### Fermi velocity and density of states near the Fermi level of elemental crystals

Values of Fermi velocity and density of states near the Fermi level for 8 elemental crystals follow. They were calculated with rev-vdW-DF2 in VASP 6.6.1. The structures used here were relaxed with PBEsol in advance.

| crystal | mean Fermi velocity (×10⁵ m/s) | DOS within 0.2 eV of the Fermi level (states/eV per atom) |
|---|---|---|
| Li (R-3m) | 7.674 | 0.50 |
| Nb (bcc) | 5.727 | 1.48 |
| Cu (fcc) | 11.186 | 0.29 |
| Y (hcp) | 2.578 | 1.95 |
| Sc (R-3m) | 2.057 | 1.85 |
| Co (fcc) | 3.696 | 1.16 |
| Y (R-3m) | 2.724 | 1.53 |
| Lu (R-3m) | 2.808 | 1.40 |

The highest density of states near the Fermi level belongs to Y (hcp), at 1.95 states/eV per atom. The lowest density of states near the Fermi level belongs to Cu, at 0.29 states/eV per atom. On the whole, the density of states near the Fermi level is lower where the Fermi velocity is higher. Nb is an exception: its Fermi velocity is higher than that of Co (5.727 ×10⁵ m/s against 3.696 ×10⁵ m/s), yet its density of states near the Fermi level is higher (1.48 states/eV per atom against 1.16 states/eV per atom).